Calculated degree of spin polarisation near the Fermi level, Fermi velocity and maximum atomic spin moment for crystals of two elements

Using GPAW with r2SCAN, we computed the degree of spin polarisation near the Fermi level, Fermi velocity and maximum atomic spin moment of 18 crystals of two elements. The table gives the values. The crystal structures had been relaxed with PBE before these calculations.

| crystal | degree of spin polarisation (%) | mean Fermi velocity (×10⁵ m/s) | max. spin moment of an atom (μB) |
|---|---|---|---|
| MnAu2 (I4/mmm) | 13 | 8.76 | 4.030 |
| FeCo (CsCl type) | 19 | 7.00 | 3.077 |
| FePt3 (Cu3Au type) | 22 | 4.02 | 3.486 |
| MnSe (rock salt) | 28 | 4.00 | 4.380 |
| FeSe (NiAs type) | 45 | 2.42 | 2.886 |
| NiPt3 (Cu3Au type) | 46 | 3.17 | 1.065 |
| FePt (P4/mmm) | 54 | 5.57 | 3.222 |
| CoAg (P4/nmm) | 54 | 4.72 | 2.006 |
| AlNi3 (Cu3Au type) | 62 | 3.16 | 0.382 |
| NiPt (P4/mmm) | 65 | 3.95 | 1.013 |
| BeCo (CsCl type) | 66 | 3.63 | 0.555 |
| FePd (R-3m) | 68 | 3.99 | 3.159 |
| FeNi (R-3m) | 70 | 3.69 | 2.886 |
| Fe3Pd (Cu3Au type) | 70 | 3.12 | 3.041 |
| CoPd (WC type) | 73 | 3.60 | 2.170 |
| NiPd (NiAs type) | 80 | 2.62 | 0.989 |
| NiPd (WC type) | 82 | 2.29 | 1.010 |
| FeSe (wurtzite) | 86 | 2.23 | 3.414 |

In most cases, the crystals with the higher Fermi velocity showed the lower degree of spin polarisation near the Fermi level. FePd and FeSe (NiAs type) went against the tendency. The Fermi velocity was higher for FePd (3.99 ×10⁵ m/s) than for FeSe (NiAs type) (2.42 ×10⁵ m/s), while the degree of spin polarisation near the Fermi level of FePd (68 %) was higher than that of FeSe (NiAs type) (45 %).